Films with (001) faces and their computed mean nearest-neighbour distance and surface energy

This table covers 11 films with (001) faces. The columns give mean nearest-neighbour distance and surface energy, calculated with MACE-MPA-0 using MACE.

| crystal | crystal structure | film | mean nearest-neighbour distance (Å) | surface energy (J/m²) |
|---|---|---|---|---|
| Hg(001) | bcc | 5.7 Å | 3.521 | 0.09 |
| InAs(001) | rock salt | 8.6 Å | 2.815 | 0.31 |
| InN(001) | rock salt | 4.7 Å | 2.313 | 0.70 |
| MgO(001) | rock salt | 4.3 Å | 2.111 | 0.73 |
| GeO2(001) | Pa-3 | 7.1 Å | 1.835 | 1.16 |
| HfN(001) | rock salt | 6.7 Å | 2.231 | 1.43 |
| CoIrSi2(001) | P2_1 | 4.6 Å | 2.369 | 1.56 |
| W3Si5Ge(001) | C2 | 19.9 Å | 2.545 | 1.79 |
| Pt(001) | fcc | 17.9 Å | 2.793 | 2.04 |
| MnCoSi(001) | Pnma | 13.6 Å | 2.325 | 2.22 |
| Nb3Mo4(001) | C2/m | 7.1 Å | 2.698 | 2.79 |

The surface energy ranges from 0.09 J/m² for Hg(001) to 2.79 J/m² for Nb3Mo4(001). Between the mean nearest-neighbour distance and the surface energy, this table shows no clear connection.